Calculated formation energy and band gap of crystals of space group Cmm2 that contain phosphorus

The table below lists the formation energy and band gap of 7 crystals of space group Cmm2 that contain phosphorus, all calculated with r2SCAN in VASP 6.6.1.

| crystal | formation energy (eV/atom) | band gap (eV) |
|---|---|---|
| Mg3Sb2As2P2 | -0.18 | 0.00 |
| Al2Ga2Sb3P | -0.29 | 0.48 |
| AlGaIn2As2P2 | -0.46 | 1.14 |
| Ga2In2Sb3P | -0.23 | 0.00 |
| Sc3Al3Ga2P8 | -0.78 | 1.15 |
| Nb2Cd3Sb2P2 | 0.03 | 0.00 |
| AlIn3As2P2 | -0.44 | 1.12 |

The 4 crystals that contain antimony have a mean band gap of 0.12 eV, the others a mean of 1.14 eV. The formation energy and the band gap tend to move in opposite directions: a higher formation energy mostly goes with a smaller band gap. Bear in mind that such calculations say nothing about whether each of these crystals can be made. Some are known only on paper.